In this section I turn to 11 sheets that contain aluminium. Their electron affinity, minimum direct gap and ionisation energy, as listed below, come from calculations with HSE06@PBE that I carried out in GPAW 26.7.0. The crystal structures used here had previously been relaxed with PBE+D3(BJ).

\begin{tabular}{lrrrr}
\hline
crystal & form & electron affinity (eV) & minimum direct gap (eV) & ionisation energy (eV) \\
\hline
AlAuSe2 & 4 layers & 4.1 & 1.05 & 5.2 \\
AlGaIn2Se6 & single layer & 3.9 & 1.92 & 5.9 \\
Al2PCl & 2 layers & 5.2 & 2.50 & 6.4 \\
AlB3P2N2 & single layer & 3.3 & 3.28 & 5.9 \\
NbAlBr2N2 & single layer & 3.8 & 3.36 & 6.2 \\
Li3AlGa2S6 & 2 layers & 4.2 & 3.41 & 7.5 \\
AlAgCl4 & single layer & 2.8 & 4.94 & 7.6 \\
AlBr3 & single layer & 2.6 & 5.28 & 7.8 \\
AlHO2 & 3 layers & 1.0 & 6.08 & 7.1 \\
AlCl3 & 2 layers & 2.0 & 6.87 & 8.8 \\
AlClO & 2 layers & 1.6 & 7.47 & 8.9 \\
\hline
\end{tabular}

The largest electron affinity in the table belongs to Al2PCl and the smallest to AlHO2. I find that minimum direct gap and electron affinity tend to move in opposite directions: where the minimum direct gap is larger, the electron affinity is usually smaller. A counterexample: Al2PCl (minimum direct gap 2.50 eV, electron affinity 5.2 eV) and AlAuSe2 (minimum direct gap 1.05 eV, electron affinity 4.1 eV). The minimum direct gap of Al2PCl is larger, yet its electron affinity is larger.